The table holds calculated volume per atom, minimum direct gap and effective electron mass. It covers 6 crystals of three elements. The calculations used PBEsol in the unnamed plane-wave code. The mean atomic mass is taken directly from the formula.

```
crystal  structure  mean atomic mass (u)  volume per atom (Å³)  minimum direct gap (eV)  electron mass (mₑ)
KInSe2        R-3m                    78                26.802                    1.326                0.14
GaIn6P7        R3m                    70                24.641                    0.455                0.06
Mg6TeS5         C2                    36                24.077                    2.512                0.26
LuAgS2    I4_1/amd                    87                20.150                    2.398                0.25
Sr2ZnH6     I4/mmm                    27                11.216                    2.498                0.41
YGaO3         R-3c                    41                10.912                    4.105                0.52
```

The volume per atom is largest for KInSe2, 26.802 Å³, and smallest for YGaO3, 10.912 Å³. In most cases a larger effective electron mass goes with a smaller volume per atom. This is a tendency, not a law. Compare KInSe2 and GaIn6P7. The effective electron mass of KInSe2 is larger: 0.14 mₑ against 0.06 mₑ. But its volume per atom is larger: 26.802 Å³ against 24.641 Å³.